We start from a table of 7 crystals that contain lutetium. The columns give the Fermi velocity, volume per atom, formation energy and density, which were obtained from PBEsol calculations run in VASP.

| crystal | structure | mean Fermi velocity (×10⁵ m/s) | volume per atom (Å³) | formation energy (eV/atom) | density (g/cm³) |
|---|---|---|---|---|---|
| LuPtSn2 | P4/mmm | 6.99 | 20.555 | -0.630 | 12.269 |
| LuS | zinc blende | 6.15 | 25.541 | -1.530 | 6.730 |
| LuSe | zinc blende | 6.00 | 29.259 | -1.212 | 7.206 |
| Lu2BiP | R-3m | 5.54 | 24.102 | -1.136 | 10.160 |
| LuSe | NiAs type | 4.27 | 21.720 | -1.636 | 9.707 |
| LiLu2Pt | Heusler | 3.17 | 19.593 | -0.691 | 11.695 |
| SmLuTe2 | R-3m | 1.08 | 28.807 | -1.445 | 8.366 |

In most rows, the density is higher when the formation energy is higher. This is a tendency rather than a strict rule. An exception appears with LuSe (zinc blende) and LuSe (NiAs type). Although LuSe (zinc blende) has the higher formation energy (-1.212 eV/atom against -1.636 eV/atom), its density of 7.206 g/cm³ is lower than the 9.707 g/cm³ of LuSe (NiAs type). Reading down the formation energy column, LuPtSn2 has the highest value at -0.630 eV/atom, and LuSe (NiAs type) has the lowest at -1.636 eV/atom.